**Calculated mean nearest-neighbour distance and work function for films that contain nickel**

For 16 films that contain nickel, mean nearest-neighbour distance and work function were calculated with PBEsol using VASP 6.6.1 and are tabulated below.

```
crystal             crystal structure                     film  mean nearest-neighbour distance (Å)  work function (eV)
HfNi2Sb(10-10)               P6_3/mmc                    3.6 Å                               2.4265                3.84
KNi2Se2(100)                   I4/mmm                    7.8 Å                               2.4959                3.84
ZrNiSi2(100)                   Pmn2_1                    7.7 Å                               2.4084                4.09
Al5Ni(100)                       C2/m                   20.0 Å                               2.5927                4.13
HfNi2Si(001)                     Pmma                    6.0 Å                               2.3897                4.24
HfNiSi2(100)                   Pmn2_1                    5.7 Å                               2.4272                4.31
AlIn2Ni2(0001)                      –  10 Å, Al at the surface                               2.5122                4.37
Al5Ni2(100)                      C2/m                    4.4 Å                               2.3827                4.37
CoNiSiGe(010)                  Pmc2_1                   11.6 Å                               2.2643                4.38
NbCoNiSi2(100)                  I-4m2                    3.6 Å                               2.2793                4.61
Co2NiMo2Si4(11-20)               P3m1                    3.7 Å                               2.2747                4.62
NiAuPdSn(11-20)                  P3m1                    6.0 Å                               2.5004                4.63
AlNiRu(001)                      Cmcm                    9.4 Å                               2.5032                4.75
NiPdSi(11-20)                    P3m1                    5.9 Å                               2.3405                4.78
Ni4Te3Se(10-10)                     –  14 Å, Se at the surface                               2.5531                5.07
Ni3Ru(100)                       Pmmn                    6.2 Å                               2.4546                5.24
```

Al5Ni(100) has the largest mean nearest-neighbour distance (2.5927 Å), CoNiSiGe(010) the smallest mean nearest-neighbour distance (2.2643 Å). Across the table, work function and mean nearest-neighbour distance vary without a clear relation.